# Calculated elastic constant C12, elastic constant C44 and minimum optical phonon frequency for crystals of space group F-43m that contain cobalt

Using UPET with PET-OMat-S, we calculated the elastic constant C12, elastic constant C44 and minimum optical phonon frequency for 9 crystals of space group F-43m that contain cobalt. The table shows what came out.

| crystal | C12 (GPa) | C44 (GPa) | min. optical phonon at Γ (cm⁻¹) |
|---|---|---|---|
| GdMgCo4 | 87.1 | 38.2 | 107.1 |
| FeCoPt2 | 229.4 | 51.8 | 106.1 |
| MnInFeCo | 81.8 | 66.9 | 160.1 |
| FeCoPd2 | 178.8 | 73.3 | 136.8 |
| HfCoNiRu | 181.5 | 77.6 | 145.5 |
| HfInFeCo | 97.5 | 94.1 | 163.2 |
| TaCoNiRu | 232.8 | 105.6 | 147.8 |
| MnFeCoSn | 136.8 | 107.9 | 199.9 |
| FeCoNi2 | 192.8 | 146.5 | 184.8 |

- Crystals with a higher elastic constant C44 mostly have a higher minimum optical phonon frequency as well.
- Not every pair fits. HfCoNiRu has an elastic constant C44 of 77.6 GPa and MnInFeCo one of 66.9 GPa, so the elastic constant C44 of HfCoNiRu is higher, but the minimum optical phonon frequency of HfCoNiRu is lower: 145.5 cm⁻¹, compared with 160.1 cm⁻¹ for MnInFeCo.
- Replacing one element by heavier members of its group, FeCoNi2 184.8 cm⁻¹, FeCoPd2 136.8 cm⁻¹, FeCoPt2 106.1 cm⁻¹, lowers the minimum optical phonon frequency each time.